# Table of density of states near the Fermi level and net spin moment per atom for crystals of space group P2/m

This table records the density of states near the Fermi level and net spin moment per atom calculated for 6 crystals of space group P2/m. Quantum ESPRESSO was used with LDA throughout. The calculations used structures previously relaxed with PBE. The mean atomic mass was taken from the formula and was not calculated.

| crystal | DOS within 0.2 eV of the Fermi level (states/eV per atom) | mean atomic mass (u) | net moment per atom (μB) |
|---|---|---|---|
| Ni2PdPt | 1.67 | 104.7 | 0.526 |
| CoNi2Pt | 1.42 | 92.8 | 0.866 |
| Ni5Pt | 1.75 | 81.4 | 0.589 |
| Ni3Pt | 1.56 | 92.8 | 0.487 |
| Hf2TiCrN4 | 0.37 | 64.1 | 0.119 |
| MnCrB8 | 0.26 | 19.3 | 0.047 |

The largest net spin moment per atom in the table, 0.866 μB, was found for CoNi2Pt. The smallest, 0.047 μB, was found for MnCrB8. In most cases, a larger net spin moment per atom went with a higher density of states near the Fermi level. CoNi2Pt and Ni2PdPt went against this. With a net spin moment per atom of 0.866 μB, CoNi2Pt exceeded Ni2PdPt, at 0.526 μB, yet the density of states near the Fermi level of CoNi2Pt was 1.42 states/eV per atom and thus lower than the 1.67 states/eV per atom of Ni2PdPt.